The mean nearest-neighbour distance and density of 10 crystals of two elements in this table come from MACE-MPA-0 calculations in MACE 0.3.16. Unlike the other columns, mean atomic mass needs no calculation beyond the formula.

| crystal | mean atomic mass (u) | mean nearest-neighbour distance (Å) | density (g/cm³) |
|---|---|---|---|
| Al2Fe (P4/mmm) | 37 | 2.4596 | 4.0 |
| Li3In2 (R-3m) | 50 | 2.8535 | 4.4 |
| TiNi (R-3m) | 53 | 2.5930 | 6.5 |
| SnS2 (Fd-3m) | 61 | 2.5938 | 4.2 |
| Co5Pd2 (R-3m) | 73 | 2.4953 | 9.7 |
| Y3Cu2 (P6_3/m) | 79 | 2.8074 | 5.4 |
| CoRu5 (P-3m1) | 94 | 2.6185 | 11.6 |
| AgMo (CsCl type) | 102 | 2.8109 | 9.9 |
| InSb (I-4m2) | 118 | 3.0664 | 7.0 |
| In2Au (antifluorite) | 142 | 2.8992 | 9.4 |

The density is highest for CoRu5, at 11.6 g/cm³, and lowest for Al2Fe, at 4.0 g/cm³. A higher density is mostly found in crystals whose mean atomic mass is higher. Compare In2Au and CoRu5: the mean atomic mass is higher for In2Au (142 u, against 94 u), but the density is lower (9.4 g/cm³, against 11.6 g/cm³). Density is mean atomic mass over volume per atom. For In2Au the mass is larger, but the volume, 25.0 Å³ against 13.5 Å³ for CoRu5, is larger still. So In2Au is less dense.